Crystals of space group Cm that contain tin, calculated mean nearest-neighbour distance and density

The table below lists the mean nearest-neighbour distance and density of 12 crystals of space group Cm that contain tin, calculated at the PET-OMat-S level with UPET. Mean atomic mass is included for reference. It is set by the formula and is not a calculated quantity.

| crystal | mean nearest-neighbour distance (Å) | mean atomic mass (u) | density (g/cm³) |
|---|---|---|---|
| Cs2Sn4Br5Cl5 | 2.8308 | 82 | 3.8 |
| ZrSnPb2Se6 | 2.6217 | 110 | 5.2 |
| Si3Ge3SnC | 2.2121 | 54 | 4.5 |
| Sn2Pb4Te4SeS | 3.0325 | 141 | 7.1 |
| Si7GeSn2 | 2.4202 | 51 | 3.6 |
| ZnCuSn2O6 | 1.9969 | 46 | 5.6 |
| Si5Sn3 | 2.4948 | 62 | 4.0 |
| Si5Sn4C | 2.3073 | 63 | 4.5 |
| SiGe8Sn | 2.4848 | 73 | 4.9 |
| Sn3Pb3SeS5 | 2.8645 | 101 | 6.3 |
| SnPb5Se3S3 | 2.9660 | 124 | 7.3 |
| Si21Ge2Sn | 2.3766 | 36 | 2.8 |

- Crystals whose mean atomic mass is higher mostly show a larger mean nearest-neighbour distance as well.
- Si3Ge3SnC and Si21Ge2Sn are an exception: the mean atomic mass of Si3Ge3SnC is higher (54 u against 36 u), but its mean nearest-neighbour distance of 2.2121 Å is smaller than that of Si21Ge2Sn (2.3766 Å).
- Another departure from the trend is seen with Si5Sn4C and Si7GeSn2. The mean atomic mass of Si5Sn4C is higher than that of Si7GeSn2 (63 u against 51 u), but the mean nearest-neighbour distance of Si5Sn4C is smaller, at 2.3073 Å compared with 2.4202 Å.
- The mean nearest-neighbour distance ranges from 1.9969 Å for ZnCuSn2O6 to 3.0325 Å for Sn2Pb4Te4SeS.

These results say nothing about whether every crystal listed can be synthesised. Some are known only from calculation.